Calculated mean nearest-neighbour distance, density and band gap for crystals of space group Fm-3m

The table lists 11 crystals of space group Fm-3m. For each, it gives the mean nearest-neighbour distance, density and band gap. All values were calculated with PBE in SIESTA. Measured band gaps are usually larger than those from PBE. These calculations do not show whether every crystal here can be made. Some exist only on paper.

| crystal | mean nearest-neighbour distance (Å) | density (g/cm³) | band gap (eV) |
|---|---|---|---|
| V3W | 2.64 | 9.83 | 0.00 |
| Na2ScAgF6 | 2.27 | 3.07 | 2.12 |
| CoCu3 | 2.48 | 8.79 | 0.00 |
| Ca2HfGeO6 | 2.10 | 5.77 | 4.07 |
| Ba2NbAlO6 | 2.17 | 6.23 | 2.90 |
| Sr2MgBiO6 | 2.23 | 5.81 | 0.00 |
| La2ScInO6 | 2.21 | 6.30 | 2.65 |
| Ba2TaAlO6 | 2.17 | 7.39 | 3.54 |
| Ga7Mo | 2.88 | 7.16 | 0.00 |
| NaAu3 | 2.90 | 13.59 | 0.00 |
| SbF3 | 2.48 | 6.35 | 3.29 |

Sr2MgBiO6 and La2ScInO6 are close in mean nearest-neighbour distance, with 2.23 Å and 2.21 Å. They differ clearly in band gap. The values are 0.00 eV and 2.65 eV. Compare the mean nearest-neighbour distance with the band gap. Crystals with a larger mean nearest-neighbour distance mostly have a smaller band gap. This is a tendency, not a rule. An exception is SbF3 compared with Sr2MgBiO6. Its mean nearest-neighbour distance is larger: 2.48 Å versus 2.23 Å. Its band gap is larger: 3.29 eV versus 0.00 eV. The mean band gap is 2.63 eV for the 5 crystals that contain oxygen. It is 0.90 eV for the remaining ones.